Below are the maximum atomic spin moment, density of states near the Fermi level and work function of 12 films with (10-10) faces. None of these values is measured: each was calculated with PBE, using SIESTA 5.4.2.

<table>
<tr><th>crystal</th><th>crystal structure</th><th>film</th><th>max. spin moment of an atom (μB)</th><th>DOS within 0.2 eV of the Fermi level (states/eV per atom)</th><th>work function (eV)</th></tr>
<tr><td>TiCrS2(10-10)</td><td>P-3m1</td><td>8.8 Å</td><td>3.4</td><td>0.6</td><td>4.4</td></tr>
<tr><td>Co(10-10)</td><td>–</td><td>11 Å, Co at the surface</td><td>1.8</td><td>0.9</td><td>4.5</td></tr>
<tr><td>FeCo4(10-10)</td><td>–</td><td>11 Å, Fe at the surface</td><td>2.9</td><td>1.0</td><td>4.3</td></tr>
<tr><td>Co4Rh(10-10)</td><td>–</td><td>11 Å, Rh at the surface</td><td>1.8</td><td>1.0</td><td>4.7</td></tr>
<tr><td>FeNi(10-10)</td><td>R-3m</td><td>5.1 Å</td><td>3.0</td><td>1.1</td><td>4.2</td></tr>
<tr><td>FeRu4(10-10)</td><td>–</td><td>12 Å, Fe at the surface</td><td>2.8</td><td>1.2</td><td>4.4</td></tr>
<tr><td>FeSe(10-10)</td><td>wurtzite</td><td>6.8 Å</td><td>2.0</td><td>1.2</td><td>4.6</td></tr>
<tr><td>CoRu4(10-10)</td><td>–</td><td>12 Å, Co at the surface</td><td>1.6</td><td>1.2</td><td>4.5</td></tr>
<tr><td>CoPd(10-10)</td><td>R-3m</td><td>3.9 Å</td><td>2.1</td><td>1.4</td><td>4.5</td></tr>
<tr><td>CoIr(10-10)</td><td>NiAs type</td><td>9.2 Å</td><td>1.8</td><td>1.5</td><td>4.7</td></tr>
<tr><td>CoRh(10-10)</td><td>R-3m</td><td>6.1 Å</td><td>2.1</td><td>1.5</td><td>4.4</td></tr>
<tr><td>Ni(10-10)</td><td>hcp</td><td>17.2 Å</td><td>0.7</td><td>2.0</td><td>4.6</td></tr>
</table>

TiCrS2(10-10) has the largest maximum atomic spin moment in the table, at 3.4 μB, whereas the smallest maximum atomic spin moment belongs to Ni(10-10), at 0.7 μB. If the crystals are compared in pairs, the one with the larger maximum atomic spin moment usually has the smaller work function. The trend does not hold everywhere. Compare FeSe(10-10) and CoRu4(10-10), with a maximum atomic spin moment of 2.0 μB and 1.6 μB respectively. Although FeSe(10-10) has the larger maximum atomic spin moment, its work function of 4.6 eV is larger than the 4.5 eV found for CoRu4(10-10).